## Crystals of two elements, computed volume per atom and density

This table holds calculated volume per atom and density for 8 crystals of two elements. The calculations used r2SCAN as implemented in the unnamed code. The mean atomic mass requires no calculation beyond the formula.

\begin{tabular}{lrrrr}
\hline
crystal & structure & volume per atom (Å³) & density (g/cm³) & mean atomic mass (u) \\
\hline
Pd2Mo & Immm & 14.800 & 11.548 & 102.9 \\
WMo & P4/mmm & 15.769 & 14.732 & 139.9 \\
SrF2 & fluorite & 16.182 & 4.297 & 41.9 \\
TiSi2 & Cmcm & 14.161 & 4.066 & 34.7 \\
NbN & NiAs type & 10.839 & 8.190 & 53.5 \\
InBi & wurtzite & 38.569 & 6.970 & 161.9 \\
HfSe2 & P4\_2/nmc & 23.769 & 7.835 & 112.1 \\
TiS2 & rutile & 19.625 & 3.159 & 37.3 \\
\hline
\end{tabular}

Range of the density: from 3.159 g/cm³ for TiS2 to 14.732 g/cm³ for WMo. A higher mean atomic mass mostly goes with a higher density in this table. InBi has a higher mean atomic mass than Pd2Mo (161.9 u against 102.9 u). Its density is nevertheless lower: 6.970 g/cm³ against 11.548 g/cm³. InBi is the less dense of the two although its atoms are heavier. The reason is the volume per atom: 38.569 Å³ for InBi against 14.800 Å³ for Pd2Mo.